## Crystals of space group R-3m: calculated volume per atom, Fermi velocity and maximum zone-centre phonon frequency without LO shift

The table lists the volume per atom, Fermi velocity and maximum zone-centre phonon frequency without LO shift of 15 crystals of space group R-3m. All values were calculated with PBE in the unnamed code.

| crystal | volume per atom (Å³) | mean Fermi velocity (×10⁵ m/s) | max. phonon at Γ, no LO shift (cm⁻¹) |
|---|---|---|---|
| Sc2CN | 12.2 | 4.115 | 604.47 |
| AlAgTe2 | 25.0 | 5.104 | 261.35 |
| TiMoN2 | 9.8 | 5.150 | 576.47 |
| GdYSb2 | 30.4 | 5.345 | 163.17 |
| ScNbC2 | 11.8 | 5.560 | 682.59 |
| Hg2BiBr | 31.3 | 5.738 | 74.01 |
| TiWN2 | 9.9 | 6.000 | 559.18 |
| Hg2AsBr | 26.6 | 6.124 | 113.00 |
| AlNi | 12.6 | 6.276 | 340.33 |
| Al2AsP | 17.4 | 7.067 | 316.07 |
| TiNbN2 | 10.2 | 7.074 | 544.51 |
| AlAuTe2 | 24.6 | 7.176 | 237.71 |
| TaNbC2 | 11.2 | 7.319 | 653.32 |
| In2SbP | 25.0 | 7.702 | 165.39 |
| AlIn | 22.3 | 13.188 | 193.35 |

- The maximum zone-centre phonon frequency without LO shift ranges from 74.01 cm⁻¹ for Hg2BiBr to 682.59 cm⁻¹ for ScNbC2.
- Most crystals with a higher maximum zone-centre phonon frequency without LO shift have a smaller volume per atom. The rule is not strict.
- Compare Sc2CN with TiNbN2. The maximum zone-centre phonon frequency without LO shift is higher for Sc2CN (604.47 cm⁻¹) than for TiNbN2 (544.51 cm⁻¹). Still, the volume per atom of Sc2CN is larger, at 12.2 Å³ against 10.2 Å³.
- If only the 3 crystals that contain carbon are counted, the mean maximum zone-centre phonon frequency without LO shift is 646.79 cm⁻¹. The other crystals give a mean of 295.38 cm⁻¹.

With PBE, volumes tend to be slightly larger than measured, and densities slightly lower.